The table lists the minimum direct gap and surface energy of 11 films that contain tellurium, calculated with PBE in Quantum ESPRESSO 7.5.

\begin{tabular}{lrrrr}
\hline
crystal & crystal structure & film & minimum direct gap (eV) & surface energy (J/m²) \\
\hline
RuTe2(001) & Pa-3 & 12.9 Å & 0.304 & 0.82 \\
ZnHg2Te3(010) & Imm2 & 13.8 Å & 0.523 & 0.11 \\
Pb5Te4Se(100) & C2/m & 6.6 Å & 0.645 & 0.36 \\
InTe(100) & I4/mcm & 4.3 Å & 0.789 & 0.15 \\
GaTlTeSe(100) & P4/mbm & 12.7 Å & 0.829 & 0.12 \\
GeSnTeSe(11-20) & R3m & 4.2 Å & 1.093 & 0.16 \\
Pb5TeS4(010) & C2/m & 4.3 Å & 1.616 & 0.17 \\
Zn2TeSe(11-20) & R3m & 6.3 Å & 1.735 & 0.26 \\
MgZn4Te4Se(100) & Imm2 & 4.4 Å & 1.893 & 0.20 \\
La2TeO2(101) & I4/mmm & 3.9 Å & 1.973 & 0.62 \\
Na2Bi2TeS3(010) & Cm & 4.2 Å & 2.119 & 0.21 \\
\hline
\end{tabular}

The surface energy ranges from 0.11 J/m² for ZnHg2Te3(010) to 0.82 J/m² for RuTe2(001). For these crystals, the minimum direct gap and the surface energy appear unrelated.